**Maximum gap near the Fermi level and maximum atomic spin moment across bismuth-doped crystals**

For 15 bismuth-doped crystals, the maximum gap near the Fermi level and maximum atomic spin moment given here were computed with PBE, using Quantum ESPRESSO 7.5.

```
crystal    crystal structure                                                               defect  max. gap near the Fermi level (eV)  max. spin moment of an atom (μB)
K2MnTe2                 Ibam                                           Bi-doped, cell of 30 atoms                               0.577                             4.243
MnS                     R-3m                                           Bi-doped, cell of 28 atoms                               0.693                             4.113
Li2S                    Immm  Bi-doped, +3.6% biaxial strain in the (110) plane, cell of 24 atoms                               1.217                             0.205
SrTiO3                  P4mm                                           Bi-doped, cell of 30 atoms                               1.217                             0.121
Mg2GeSnO6                 R3                                           Bi-doped, cell of 40 atoms                               1.396                             0.165
TiZnO3                   R-3                                           Bi-doped, cell of 40 atoms                               1.593                             0.145
Si3GeO8                 P2/m                                           Bi-doped, cell of 48 atoms                               1.812                             0.149
CaLa2SnO6                R-3                                           Bi-doped, cell of 40 atoms                               1.814                             0.122
La4MgS6O              P6_3mc                                           Bi-doped, cell of 48 atoms                               1.818                             0.151
ZrHfGe2O8                I-4                                           Bi-doped, cell of 24 atoms                               2.295                             0.137
Y2Hf2O7                Fd-3m                                           Bi-doped, cell of 44 atoms                               2.376                             0.162
CdSnF6                   R-3   Bi-doped, +3% biaxial strain in the (0001) plane, cell of 32 atoms                               2.497                             0.126
Zr2TiSiO8              I-4m2                                           Bi-doped, cell of 48 atoms                               2.550                             0.289
KSrCO3F                 Amm2  Bi-doped, +2% biaxial strain in the (11-20) plane, cell of 28 atoms                               2.577                             0.227
SiO2                    C2/c                                           Bi-doped, cell of 36 atoms                               4.042                             0.204
```

The largest maximum gap near the Fermi level in the set belongs to Bi-doped SiO2 (4.042 eV), and the smallest belongs to Bi-doped K2MnTe2 (0.577 eV). No consistent pattern links the maximum gap near the Fermi level to the maximum atomic spin moment among these crystals. Although Bi-doped Li2S and Bi-doped SiO2 are almost equal in maximum atomic spin moment (0.205 μB and 0.204 μB), they differ markedly in maximum gap near the Fermi level (1.217 eV and 4.042 eV).